The density and mean nearest-neighbour distance of crystals that contain zirconium

For 7 crystals that contain zirconium we tabulate the density and mean nearest-neighbour distance. These are computed results, obtained with PBEsol using VASP 6.6.1. The mean atomic mass in the table is not a calculated result. It follows directly from the chemical formula.

| crystal | structure | mean atomic mass (u) | density (g/cm³) | mean nearest-neighbour distance (Å) |
|---|---|---|---|---|
| CaZrO2F2 | R3m | 34 | 4.562 | 2.16 |
| Zr3Ti3C4 | P3m1 | 47 | 5.603 | 2.17 |
| ZrGePbO6 | P2 | 52 | 3.882 | 1.84 |
| ZrNb5N6 | C2/m | 53 | 8.268 | 2.17 |
| Zr2Si3Ge4C | R3m | 57 | 5.401 | 2.33 |
| Zr6AlGaCo | P-6 | 78 | 6.710 | 2.73 |
| ZrWSi | P-62m | 101 | 10.195 | 2.62 |

The mean nearest-neighbour distance ranges from 1.84 Å for ZrGePbO6 up to 2.73 Å for Zr6AlGaCo. As a general trend, a crystal with a larger mean nearest-neighbour distance tends to have a higher mean atomic mass too. The trend does not hold for CaZrO2F2 and ZrGePbO6. Although the mean nearest-neighbour distance of CaZrO2F2 is larger (2.16 Å against 1.84 Å), its mean atomic mass of 34 u is lower than the 52 u of ZrGePbO6.